# Calculated minimum direct gap and electron affinity of films that contain selenium

Calculations with SCAN in VASP gave the minimum direct gap and electron affinity of the 8 films that contain selenium in this table. The structures had been relaxed beforehand with a different method, PBEsol.

```
crystal,crystal structure,film,minimum direct gap (eV),electron affinity (eV)
NaLiSb2Se4(010),Cm,11.5 Å,0.48,4.417
Ge3TeSeS(010),Cm,7.9 Å,0.93,4.119
Cd5Se2S3(11-20),R3m,6.3 Å,2.01,3.999
Zn3Hg2SeS4(010),Imm2,4.0 Å,1.81,3.741
PbSe(001),rock salt,9.2 Å,0.89,3.657
Al5GaSeC3S2(10-10),–,"10 Å, Ga at the surface",1.72,3.440
Mg2SeS(010),Pmmn,5.3 Å,3.19,2.506
RbLiSe(100),P4/nmm,6.8 Å,2.49,1.799
```

As a tendency, the electron affinity is smaller where the minimum direct gap is larger. Compare Cd5Se2S3(11-20) and PbSe(001): Cd5Se2S3(11-20) has the larger minimum direct gap (2.01 eV, 0.89 eV), but the larger electron affinity (3.999 eV, 3.657 eV). The largest electron affinity belongs to NaLiSb2Se4(010), at 4.417 eV, and the smallest electron affinity to RbLiSe(100), at 1.799 eV.